**Mean nearest-neighbour distance and surface energy computed for films with (11-20) faces that contain aluminium**

For 11 films with (11-20) faces that contain aluminium, the table reports mean nearest-neighbour distance and surface energy as obtained from calculations with EAM. These calculations were carried out in LAMMPS 22 Jul 2025.

\begin{tabular}{lrrrr}
\hline
crystal & crystal structure & film & mean nearest-neighbour distance (Å) & surface energy (J/m²) \\
\hline
AlCoNi(11-20) & P3m1 & 3.9 Å & 2.46 & 2.897 \\
AlCoCu(11-20) & P3m1 & 4.0 Å & 2.51 & 1.703 \\
AlNiCu2(11-20) & P3m1 & 8.0 Å & 2.52 & 1.556 \\
Al4NiCu2(11-20) & R3m & 5.5 Å & 2.57 & 1.271 \\
TiAl(11-20) & WC type & 5.7 Å & 2.74 & 1.260 \\
Al3Cu3Ag(11-20) & R3m & 6.9 Å & 2.61 & 1.254 \\
Al3Cu4(11-20) & R-3m & 5.4 Å & 2.52 & 1.219 \\
Al2NiAg(11-20) & R3m & 5.7 Å & 2.59 & 1.183 \\
Al3Cu(11-20) & R-3m & 5.7 Å & 2.58 & 1.179 \\
Al3CuPt(11-20) & P3m1 & 4.2 Å & 2.59 & 1.141 \\
Al(11-20) & hcp & 9.9 Å & 2.71 & 0.802 \\
\hline
\end{tabular}

Across the table, the mean nearest-neighbour distance is largest for TiAl(11-20) and smallest for AlCoNi(11-20). The two values are 2.74 Å and 2.46 Å. The data show a tendency for the surface energy and the mean nearest-neighbour distance to move in opposite directions. A crystal with a higher surface energy mostly has a smaller mean nearest-neighbour distance. A counterexample is found in TiAl(11-20) and Al3Cu(11-20). With 1.260 J/m² against 1.179 J/m², TiAl(11-20) has the higher surface energy. With 2.74 Å against 2.58 Å, its mean nearest-neighbour distance is still larger than that of Al3Cu(11-20).